We calculated the elastic constant C44, minimum optical phonon frequency, density and elastic constant C13 of 17 crystals of two elements. The method was PBEsol. The program was the unnamed code. The results are collected in the table below.

```
crystal  structure  C44 (GPa)  min. optical phonon at Γ (cm⁻¹)  density (g/cm³)  C13 (GPa)
TaNb6       I4/mmm         21                               28             9.99        146
ThCd3     P6_3/mmc         28                               35             9.87         56
ZrHf5        P-6m2         46                               36            12.52         73
Na2Zn       I4/mcm          9                               58             2.39          9
GaP       wurtzite         43                               74             4.16         36
BaGa2       P4/nmm         18                               75             5.69         20
CuIr3        P-6m2         92                               77            19.57        194
Ta2Nb    CdI2 type         64                               96            14.28        159
Ta2Nb3        R-3m         60                              113            12.11        160
Nb2Ru       I4/mmm         72                              145             9.81        163
SrSi2    CdI2 type         47                              157             3.50         34
V6Mo           R-3         71                              161             7.18        181
V8Cr        I4/mmm         17                              161             6.67        146
TaAl3       I4/mmm        110                              163             6.98         59
CoRu        P4/mmm        235                              176            11.33        225
AlN       wurtzite        111                              235             3.25        107
ZrB2        P6/mmm        266                              462             6.20        129
```

Which crystal has the highest elastic constant C44? The answer is ZrB2, with 266 GPa. The lowest elastic constant C44 is found for Na2Zn, with 9 GPa. The elastic constant C44 and the minimum optical phonon frequency tend to move together. Where the elastic constant C44 is higher, the minimum optical phonon frequency is usually higher too. A few crystals may not follow this. Take CuIr3 and V8Cr as a counterexample. Their elastic constant C44 values are 92 GPa and 17 GPa. Their minimum optical phonon frequency values are 77 cm⁻¹ and 161 cm⁻¹. So CuIr3 has the higher elastic constant C44, but its minimum optical phonon frequency is lower.